# Formation energy, volume per atom and density of crystals of space group C2/m that contain ruthenium: calculated values

Calculations were carried out with MACE at the MACE-MPA-0 level for 8 crystals of space group C2/m that contain ruthenium. The formation energy, volume per atom and density obtained are listed below.

| crystal | formation energy (eV/atom) | volume per atom (Å³) | density (g/cm³) |
|---|---|---|---|
| CoRu3 | 0.10 | 13.072 | 11.501 |
| RhRu | 0.05 | 14.089 | 12.021 |
| Ta2Co3RhRu2 | −0.23 | 13.629 | 12.850 |
| Co2NiRuSi8 | −0.42 | 13.620 | 5.103 |
| CoRuSi4 | −0.42 | 13.863 | 5.437 |
| LaYRu4Sb4 | −0.48 | 21.391 | 8.688 |
| LaYRu4As4 | −0.74 | 18.333 | 8.440 |
| LaYRu4P4 | −1.04 | 16.471 | 7.622 |

A tendency is observed for the formation energy to be lower where the volume per atom is larger. Not every pair fits. For RhRu the volume per atom is 14.089 Å³ and the formation energy is 0.05 eV/atom. For Co2NiRuSi8 they are 13.620 Å³ and −0.42 eV/atom. The formation energy of RhRu is higher, although its volume per atom is larger. The 3 crystals that contain lanthanum have a mean formation energy of −0.75 eV/atom, while the mean for the others is −0.18 eV/atom.